Below you will find 9 crystals that contain cadmium. Their band gaps were computed with HSEsol in VASP. We did not relax the structures with the same method. They had already been relaxed with PBEsol. We list the mean atomic mass for reference. It is obtained from the formula alone.

\begin{tabular}{lrr}
\hline
crystal & mean atomic mass (u) & band gap (eV) \\
\hline
CdTiO3 (Pnma) & 42 & 3.7 \\
Ti2CdSnO6 (R3) & 42 & 2.3 \\
TiCd2SnO6 (R3) & 49 & 3.6 \\
Ga2CdS4 (I-4) & 54 & 3.3 \\
SrCd2P2 (P-3m1) & 75 & 1.5 \\
ZnCd3Se4 (P-43m) & 90 & 1.6 \\
Cd6Se5S (P3m1) & 92 & 1.5 \\
Mg2ZnCdTe4 (Cm) & 92 & 2.2 \\
CdCu4HgSn2Te8 (Amm2) & 114 & 0.3 \\
\hline
\end{tabular}

The largest band gap in the table belongs to CdTiO3 (3.7 eV). The smallest band gap belongs to CdCu4HgSn2Te8 (0.3 eV). On the whole, a higher mean atomic mass goes with a smaller band gap in this table. Expect some exceptions.

Not every pair follows this. For Mg2ZnCdTe4 the mean atomic mass is 92 u and the band gap is 2.2 eV. For SrCd2P2 they are 75 u and 1.5 eV. So the higher mean atomic mass here comes with the larger band gap. Taking only the 3 crystals that contain oxygen, the mean band gap comes to 3.2 eV. The rest of the table gives 1.7 eV.